For 13 crystals that contain sulfur, the Debye temperature and density were calculated with r2SCAN using the unnamed plane-wave code, and the results are given below.

| crystal | elastic Debye temperature (K) | density (g/cm³) |
|---|---|---|
| OsS2 (Pa-3) | 535.8 | 9.426 |
| ZnHg2Te2S (Cm) | 170.4 | 7.030 |
| ZnHg2S3 (Imm2) | 202.7 | 6.590 |
| Zn2HgSeS2 (Cm) | 249.4 | 5.829 |
| FeS2 (Pa-3) | 741.2 | 5.049 |
| Zn5CdS3O3 (P3m1) | 315.0 | 4.953 |
| AlAgS2 (P3m1) | 348.8 | 4.502 |
| Zn4SeS3 (P3m1) | 334.6 | 4.453 |
| Ti2NiS4 (C2/m) | 483.9 | 4.187 |
| MgCdS2 (P-4m2) | 271.0 | 3.477 |
| KTiS2 (P-3m1) | 421.2 | 3.029 |
| Al3CuP2S2 (P-4m2) | 479.0 | 2.889 |
| Li3VS4 (P-43m) | 229.2 | 1.591 |

No clear relation between density and Debye temperature was seen in this table. Of the entries, 3 contain mercury. Their mean Debye temperature was 207.5 K, compared with 416.0 K for the others. At 741.2 K, FeS2 showed the highest Debye temperature of the table. ZnHg2Te2S showed the lowest Debye temperature, at 170.4 K. Although FeS2 and Zn5CdS3O3 were nearly matched in density (5.049 g/cm³ against 4.953 g/cm³), the Debye temperature came out at 741.2 K for FeS2 and 315.0 K for Zn5CdS3O3.